Longitudinal speed of sound, density and shear modulus for a set of crystals of space group P4/mmm that contain iridium

This table covers 11 crystals of space group P4/mmm that contain iridium. Its columns show the longitudinal speed of sound, density and shear modulus. Each value is the result of a calculation with PET-OMAD-S, done in UPET.

| crystal | longitudinal speed of sound (km/s) | density (g/cm³) | shear modulus (GPa) |
|---|---|---|---|
| NiIrSi4 | 5.78 | 7.13 | 52 |
| Al2Ir | 5.57 | 8.08 | 76 |
| TaCo2Ir | 5.54 | 16.08 | 159 |
| TaRh2Ir | 5.51 | 16.76 | 172 |
| NbAlIr2 | 5.23 | 14.45 | 117 |
| Al2CuIr | 5.20 | 9.79 | 72 |
| TiAgIr2 | 5.13 | 15.37 | 121 |
| ScAlIr2 | 5.10 | 12.88 | 102 |
| PdIr | 5.05 | 17.47 | 127 |
| AgIr3 | 4.71 | 19.34 | 130 |
| TaIr | 4.61 | 19.85 | 107 |

At the top for longitudinal speed of sound stands NiIrSi4, with 5.78 km/s. At the bottom stands TaIr, with 4.61 km/s. As a rule, the longitudinal speed of sound goes down as the density goes up. It is a tendency, not a law. TaRh2Ir and ScAlIr2 go against the trend. The density is 16.76 g/cm³ for TaRh2Ir and 12.88 g/cm³ for ScAlIr2. But the longitudinal speed of sound is 5.51 km/s for TaRh2Ir and 5.10 km/s for ScAlIr2, so it is higher for TaRh2Ir.